In the following table I have gathered the distance to the site's neighbours and substitution energy of 11 point defects in crystals that contain molybdenum, which were obtained from r2SCAN+D3(BJ) calculations carried out in VASP 6.6.1.

| crystal | crystal structure | defect | mean distance to neighbours (Å) | substitution energy (eV) |
|---|---|---|---|---|
| WMoSe4 | P-6m2 | Ta-doped, cell of 24 atoms | 2.5592 | -0.8 |
| WMoS4 | P-6m2 | Ta-doped, cell of 24 atoms | 2.4322 | -0.8 |
| MoS2 | P6_3/mmc | Cr-doped, cell of 24 atoms | 2.3218 | 1.2 |
| TiMoTe2S2 | P3m1 | P-doped, cell of 24 atoms | 2.4159 | 1.4 |
| NbMo3Se8 | P-6m2 | P-doped, cell of 36 atoms | 2.3983 | 1.4 |
| WMo3S8 | Pmm2 | Br-doped, cell of 24 atoms | 2.6478 | 1.6 |
| MoTeS | P6_3mc | N-doped, cell of 24 atoms | 1.9941 | 1.9 |
| Mo4TeSe5S2 | P3m1 | N-doped, cell of 36 atoms | 2.0098 | 2.0 |
| TiMoS4 | R3m | P-doped, cell of 24 atoms | 2.4047 | 2.4 |
| WMoTeSe3 | P3m1 | In-doped, cell of 24 atoms | 2.7960 | 3.5 |
| NbMoSe4 | P-6m2 | Bi-doped, cell of 24 atoms | 2.7712 | 4.3 |

Comparing the distance to the site's neighbours with the substitution energy, no clear relation between the two can be seen for these crystals. Only neutral defects are considered, and their energies are relative to the pure elements with which atoms are exchanged.